Every value in the table below is a calculated one: the chgnet package was used with CHGNet 0.3.0 to obtain the density, Debye temperature and mean nearest-neighbour distance of 9 crystals that contain lanthanum.

```json
[
  {"crystal": "LaIn3", "structure": "Cu3Au type", "density (g/cm³)": 7.3, "elastic Debye temperature (K)": 75.5, "mean nearest-neighbour distance (Å)": 3.3899},
  {"crystal": "LaPb3", "structure": "Cu3Au type", "density (g/cm³)": 10.2, "elastic Debye temperature (K)": 110.6, "mean nearest-neighbour distance (Å)": 3.5224},
  {"crystal": "LaPd3", "structure": "Cu3Au type", "density (g/cm³)": 10.0, "elastic Debye temperature (K)": 163.5, "mean nearest-neighbour distance (Å)": 2.9919},
  {"crystal": "LaRh3B", "structure": "Pm-3m", "density (g/cm³)": 9.6, "elastic Debye temperature (K)": 190.7, "mean nearest-neighbour distance (Å)": 2.3227},
  {"crystal": "K2La2V3O10", "structure": "I4/mmm", "density (g/cm³)": 4.9, "elastic Debye temperature (K)": 334.4, "mean nearest-neighbour distance (Å)": 2.0675},
  {"crystal": "LaScAlBiO6", "structure": "R3", "density (g/cm³)": 6.9, "elastic Debye temperature (K)": 412.3, "mean nearest-neighbour distance (Å)": 2.0441},
  {"crystal": "NaLaTaAlO6", "structure": "F-43m", "density (g/cm³)": 6.6, "elastic Debye temperature (K)": 502.4, "mean nearest-neighbour distance (Å)": 2.0817},
  {"crystal": "La2AlFeO6", "structure": "P4/mmm", "density (g/cm³)": 6.5, "elastic Debye temperature (K)": 514.6, "mean nearest-neighbour distance (Å)": 2.0714},
  {"crystal": "La3Al2FeO9", "structure": "P4/mmm", "density (g/cm³)": 6.5, "elastic Debye temperature (K)": 540.6, "mean nearest-neighbour distance (Å)": 2.0652}
]
```

Crystals with a higher Debye temperature tend to have a smaller mean nearest-neighbour distance, although the trend is not strict. Look at NaLaTaAlO6 and K2La2V3O10 to see that the rule is not strict: NaLaTaAlO6 has a higher Debye temperature (502.4 K against 334.4 K), but a larger mean nearest-neighbour distance (2.0817 Å against 2.0675 Å).